Sheets that contain selenium and their mean nearest-neighbour distance, band gap and layer spacing

Below are the mean nearest-neighbour distance, band gap and layer spacing of 7 sheets that contain selenium. All values were calculated with PBEsol+D3 using GPAW.

\begin{tabular}{lrrrr}
\hline
crystal & form & mean nearest-neighbour distance (Å) & band gap (eV) & layer spacing (Å) \\
\hline
Ga2TeSe & 4 layers & 2.4913 & 0.370 & 8.07 \\
SnSe2 & 3 layers & 2.7062 & 0.574 & 5.88 \\
GaInSeS & turned 180°, Se over S & 2.4884 & 1.272 & 8.68 \\
BiSbTe2Se & parallel, Te over Se & 2.9887 & 0.332 & 9.68 \\
SnSeS & 4 layers & 2.6216 & 0.510 & 5.80 \\
GaTlTeSe & 2 layers & 2.6321 & 0.371 & 8.13 \\
Al2SeS & 4 layers & 2.3749 & 1.345 & 7.97 \\
\hline
\end{tabular}

On the whole, the band gap goes down as the mean nearest-neighbour distance goes up, although some crystals may not fit the trend. SnSe2 and Ga2TeSe go against this. The mean nearest-neighbour distance of SnSe2 is larger (2.7062 Å versus 2.4913 Å), but its band gap, 0.574 eV, is larger than the 0.370 eV of Ga2TeSe. Averaged over the 3 crystals that contain sulfur, the band gap is 1.042 eV. The other crystals average 0.412 eV.